This table holds product of resistivity and mean free path, mean nearest-neighbour distance and density of states near the Fermi level of 6 crystals that contain lithium. None of it is measured. I calculated everything with PBE in GPAW 26.7.0.

<table>
<tr><th>crystal</th><th>resistivity × mean free path (×10⁻¹⁶ Ω m²)</th><th>mean nearest-neighbour distance (Å)</th><th>DOS within 0.2 eV of the Fermi level (states/eV per atom)</th></tr>
<tr><td>LiPd2Sb (Heusler)</td><td>9.2</td><td>2.7597</td><td>0.4</td></tr>
<tr><td>LiAg (I4_1/amd)</td><td>10.8</td><td>2.8137</td><td>0.3</td></tr>
<tr><td>Li2AlAg (F-43m)</td><td>9.1</td><td>2.7356</td><td>0.3</td></tr>
<tr><td>LiAg (CsCl type)</td><td>10.0</td><td>2.7552</td><td>0.3</td></tr>
<tr><td>Li3Al2 (R-3m)</td><td>16.7</td><td>2.7346</td><td>0.2</td></tr>
<tr><td>Li3Ga2 (R-3m)</td><td>15.5</td><td>2.6855</td><td>0.2</td></tr>
</table>

The product of resistivity and mean free path and the density of states near the Fermi level tend to move in opposite directions here. One exception: LiPd2Sb has a larger product of resistivity and mean free path than Li2AlAg, 9.2 ×10⁻¹⁶ Ω m² against 9.1 ×10⁻¹⁶ Ω m², but its density of states near the Fermi level is higher, 0.4 states/eV per atom against 0.3 states/eV per atom.

I split the table: 3 crystals contain silver, with a mean product of resistivity and mean free path of 10.0 ×10⁻¹⁶ Ω m². The rest have a mean of 13.8 ×10⁻¹⁶ Ω m². For LiPd2Sb and Li2AlAg the product of resistivity and mean free path is almost equal (9.2 ×10⁻¹⁶ Ω m², 9.1 ×10⁻¹⁶ Ω m²). Their densities of states near the Fermi level differ clearly, 0.4 states/eV per atom and 0.3 states/eV per atom. Of all entries, Li3Al2 has the largest product of resistivity and mean free path (16.7 ×10⁻¹⁶ Ω m²) and Li2AlAg the smallest (9.1 ×10⁻¹⁶ Ω m²).